This table lists the minimum direct gap, density and mean nearest-neighbour distance of 10 crystals that contain aluminium, calculated with PBE in CP2K.

| crystal | structure | minimum direct gap (eV) | density (g/cm³) | mean nearest-neighbour distance (Å) |
|---|---|---|---|---|
| Al5Sb2As2P | Imm2 | 0.652 | 3.655 | 2.487 |
| Al2GaAs3 | I-4m2 | 1.071 | 4.078 | 2.483 |
| Al3Ga2InP6 | P31m | 1.553 | 3.312 | 2.401 |
| YAlN2 | R-3m | 2.118 | 5.134 | 2.223 |
| Al2B3As5 | C2 | 1.645 | 4.386 | 2.183 |
| AlBi3O6 | Cm | 1.568 | 8.239 | 2.104 |
| LuAlO3 | P6_3/mmc | 3.776 | 7.155 | 1.941 |
| AlSbO4 | P6_3mc | 2.280 | 2.421 | 1.765 |
| Al2BN3 | P3m1 | 4.095 | 3.240 | 1.731 |
| YAlSi2O7 | C2 | 4.840 | 3.821 | 1.714 |

The mean nearest-neighbour distance and the minimum direct gap mostly move in opposite directions, so a larger mean nearest-neighbour distance usually means a smaller minimum direct gap. Not every pair fits. The mean nearest-neighbour distance of YAlN2 is larger than that of AlBi3O6 (2.223 Å against 2.104 Å), and still the minimum direct gap of YAlN2 is larger (2.118 eV against 1.568 eV). YAlSi2O7 comes out on top for minimum direct gap with 4.840 eV, while Al5Sb2As2P sits at the bottom with 0.652 eV.